I ran PBE+D3(BJ) calculations in VASP for 10 sheets that contain chlorine, and the table gives the resulting layer spacing and minimum direct gap.

```
crystal                        form  layer spacing (Å)  minimum direct gap (eV)
Zn2GeP2Cl2                 2 layers               5.41                      0.2
CdGeCl6                    2 layers               5.81                      2.6
LiGaCl4                    3 layers               5.83                      3.3
AlCl3                      3 layers               5.88                      5.3
CdCl2       turned 180°, Cl over Cd               5.91                      3.7
ZrPCl                      3 layers               5.97                      0.7
BiTeCl                     3 layers               6.27                      0.3
MgCl2          parallel, Cl over Cl               6.40                      5.9
TiZnCl2O2                  3 layers               8.12                      1.4
Hf2BrN2Cl                  3 layers               9.46                      1.9
```

Zn2GeP2Cl2 shows the smallest layer spacing (5.41 Å), and Hf2BrN2Cl the largest (9.46 Å). In this set of crystals, the layer spacing and the minimum direct gap do not appear to be related in any clear way. AlCl3 and ZrPCl have nearly the same layer spacing (5.88 Å and 5.97 Å), but clearly different minimum direct gaps (5.3 eV and 0.7 eV).